In this section we look at 16 crystals that contain nitrogen, whose shear modulus and Debye temperature were calculated with PBEsol in the unnamed code and are given in the table below.

\begin{tabular}{lrrr}
\hline
crystal & structure & shear modulus (GPa) & elastic Debye temperature (K) \\
\hline
ScAlN2 & P3m1 & 64.0 & 629.5 \\
CrN & I4/mmm & 142.6 & 762.9 \\
TiWN & I4\_1md & 130.1 & 489.8 \\
ZrN & NiAs type & 160.3 & 669.3 \\
Ta2NbN3 & P-6m2 & 248.3 & 656.2 \\
HfTaNb2N4 & P-6m2 & 202.4 & 624.0 \\
NbW2CN2 & Cm & 249.9 & 653.7 \\
Mg4Si3SnN8 & P3m1 & 72.9 & 651.8 \\
NbGaN2 & P3m1 & 60.5 & 445.6 \\
GaInAsN & Pmc2\_1 & 41.5 & 327.5 \\
Ti6NO2 & P-31m & 104.9 & 654.6 \\
Ca3ZrHf2N6 & C2/m & 136.8 & 618.7 \\
YSc2In2N5 & P-1 & 109.6 & 590.5 \\
Sc2GaN3 & P-6m2 & 71.9 & 575.7 \\
Nb2Ag2N3F3 & C2 & 20.5 & 256.2 \\
HfV3CN3 & P4mm & 165.3 & 691.7 \\
\hline
\end{tabular}

In most cases, a crystal with a higher Debye temperature also has a higher shear modulus, though this should be read as a tendency rather than a strict rule. Looking closely, ScAlN2 and TiWN do not fit the pattern. The Debye temperature is 629.5 K for ScAlN2 and 489.8 K for TiWN, while the shear modulus is 64.0 GPa for ScAlN2 and 130.1 GPa for TiWN, so the shear modulus of ScAlN2 is lower. Another case of this kind is CrN set beside NbW2CN2: the Debye temperature of CrN is higher (762.9 K versus 653.7 K), whereas its shear modulus is lower, 142.6 GPa against 249.9 GPa for NbW2CN2. In the table, NbW2CN2 has the highest shear modulus and Nb2Ag2N3F3 the lowest, with values of 249.9 GPa and 20.5 GPa respectively. Averaging over the 3 crystals that contain gallium, we obtain a shear modulus of 58.0 GPa, whereas the rest of the table gives 139.0 GPa. These calculations do not show whether each crystal here can be made, and a few of them exist only on paper.